## Calculated mean nearest-neighbour distance and net spin moment per atom of crystals that contain chromium

For 12 crystals that contain chromium, the mean nearest-neighbour distance and net spin moment per atom were calculated with r2SCAN+rVV10 using the unnamed code, and the results are collected below. The mean atomic mass is taken from the formulas. It is not an output of the calculations.

```
crystal     structure  mean atomic mass (u)  mean nearest-neighbour distance (Å)  net moment per atom (μB)
VCrB4            Pmma                  24.4                               1.9014                     0.359
CrAlCl2O2        Pmm2                  30.3                               2.0541                     0.500
CrN            I4/mmm                  33.0                               2.0625                     0.000
CrCl3          P3_212                  39.6                               2.3444                     0.750
ZnCr2S4        spinel                  42.5                               2.3433                     0.857
CrGa2S4         P-3m1                  45.7                               2.2962                     0.550
TiTa2CrO8        Imm2                  49.1                               1.9665                     0.333
Nb4CrCN4          R3m                  49.2                               2.1531                     0.248
Cr2CdS4        spinel                  49.2                               2.4269                     0.857
CrCuBr4          P2/m                  72.5                               2.5403                     0.500
Cr3Rh5           Amm2                  83.8                               2.6228                     0.851
Cr2SiGeTe6         R3                  97.0                               2.5520                     0.600
```

Of all entries, Cr3Rh5 has the largest mean nearest-neighbour distance, at 2.6228 Å, and VCrB4 the smallest mean nearest-neighbour distance, at 1.9014 Å. In most cases, the larger the mean nearest-neighbour distance, the higher the mean atomic mass. Compared with TiTa2CrO8, CrCl3 has a larger mean nearest-neighbour distance (2.3444 Å versus 1.9665 Å) and yet a lower mean atomic mass (39.6 u versus 49.1 u).